Computed densities for crystals that contain calcium

Calculations with revPBE, run in VASP 6.6.1, provide the densities of the 8 crystals that contain calcium below. The mean atomic mass listed here derives from the formula and needs no calculation.

```
crystal          structure  density (g/cm³)  mean atomic mass (u)
CaSi2Sb2             P-3m1              4.4                  68.0
CaCuBr              P4/nmm              3.7                  61.2
CaNi2          cubic Laves              5.4                  52.5
CsCaF3    cubic perovskite              3.8                  46.0
Ca3AsP               Pm-3m              2.4                  45.2
CaCl2               rutile              2.0                  37.0
CaO              rock salt              3.2                  28.0
CaBeBC                P3m1              2.4                  18.0
```

The table shows a tendency for the mean atomic mass to be higher when the density is higher. CaO runs against this trend. Its density is higher than that of Ca3AsP (3.2 g/cm³ against 2.4 g/cm³), yet its mean atomic mass is lower (28.0 u against 45.2 u). The atoms of Ca3AsP weigh more on average than those of CaO, but they also occupy more space (31.2 Å³ against 14.5 Å³ per atom). This makes Ca3AsP the less dense crystal. The density ranges from 2.0 g/cm³ for CaCl2 to 5.4 g/cm³ for CaNi2.